# Mean nearest-neighbour distance, band gap and bulk modulus of crystals of four elements

We calculate the mean nearest-neighbour distance, band gap and bulk modulus of 6 crystals of four elements with PBE, using CP2K, and collect the results in the table below. Only the mean atomic mass derives from the formula itself, not from the calculations.

```
crystal	structure	mean nearest-neighbour distance (Å)	mean atomic mass (u)	band gap (eV)	bulk modulus (GPa)
ScGaAu2Se4	P-3m1	2.4985	103.1	0.000	51.2
Cs2NiPd2Se4	Fmmm	2.7070	94.8	0.689	15.9
Ga2InSbP2	Imm2	2.4775	73.0	0.000	56.3
RbScCdN2	P-4m2	2.4187	54.2	0.368	45.0
K2AlAgCl6	Fm-3m	2.6394	42.6	2.208	28.5
AlB2AsP2	I-4m2	2.0992	30.9	0.696	115.1
```

The mean atomic mass and the band gap run in opposite directions, with a higher mean atomic mass generally going with a smaller band gap. The tendency does not hold for Cs2NiPd2Se4 and Ga2InSbP2. With a mean atomic mass of 94.8 u, Cs2NiPd2Se4 exceeds Ga2InSbP2 (73.0 u) in this respect, but its band gap of 0.689 eV is larger than that of Ga2InSbP2, which is 0.000 eV. Measured band gaps are usually larger than those that PBE gives.